# Films that contain titanium and their calculated density of states near the Fermi level, mean nearest-neighbour distance, surface energy and work function

The table below lists the density of states near the Fermi level, mean nearest-neighbour distance, surface energy and work function of 8 films that contain titanium, calculated with r2SCAN+D3(BJ) in the unnamed code.

| crystal | crystal structure | film | DOS within 0.2 eV of the Fermi level (states/eV per atom) | mean nearest-neighbour distance (Å) | surface energy (J/m²) | work function (eV) |
|---|---|---|---|---|---|---|
| Ti6NO2(11-20) | P-31m | 10.2 Å | 0.98 | 2.034 | 3.2 | 3.5 |
| TiAlCu2(110) | Heusler | 4.2 Å | 0.88 | 2.526 | 2.3 | 4.4 |
| TiMoN(110) | I4_1md | 5.9 Å | 0.86 | 1.970 | 3.4 | 3.5 |
| Ti4Al5Ag(110) | P4/mmm | 8.0 Å | 0.82 | 2.754 | 2.0 | 4.2 |
| TiV2C2(11-20) | R-3m | 7.3 Å | 0.61 | 1.962 | 4.0 | 3.6 |
| Ti2AlO5(001) | Cmcm | 4.8 Å | 0.56 | 1.808 | 1.8 | 3.4 |
| TiSi2(010) | Fddd | 10.2 Å | 0.51 | 2.494 | 2.4 | 4.7 |
| ZrTiSi2(010) | Pmn2_1 | 20.1 Å | 0.44 | 2.507 | 2.9 | 2.5 |

The density of states near the Fermi level is highest for Ti6NO2(11-20) (0.98 states/eV per atom) and lowest for ZrTiSi2(010) (0.44 states/eV per atom). No clear relation between the work function and the density of states near the Fermi level is apparent in these data.